**Table of elastic constant C11 and lattice parameter a for crystals with the cubic perovskite structure that contain fluorine**

Each of the 13 crystals with the cubic perovskite structure that contain fluorine in the table has its elastic constant C11 and lattice parameter a from a calculation with PET-MAD-S 1.6, run in UPET.

```
crystal  C11 (GPa)  a (Å)
MgAgF3         166  3.905
MgAuF3         166  3.938
KMgF3          158  3.975
KBaF3          144  4.657
LiCdF3         139  4.337
RbMgF3         132  4.056
ZnTlF3         122  4.117
CsMgF3         114  4.192
BaCuF3         111  4.217
CsZnF3         107  4.214
CsSrF3          99  4.763
CsSnF3          97  4.728
CsHgF3          90  4.586
```

The lattice parameter a and the elastic constant C11 tend to move in opposite directions: a larger lattice parameter a usually comes with a lower elastic constant C11. KBaF3 and CsMgF3 go against the tendency. With 4.657 Å against 4.192 Å, the lattice parameter a of KBaF3 is larger, while its elastic constant C11, 144 GPa, is higher than that of CsMgF3, 114 GPa. The elastic constant C11 drops step by step along KMgF3 158 GPa, RbMgF3 132 GPa, CsMgF3 114 GPa, where a single element moves down its group.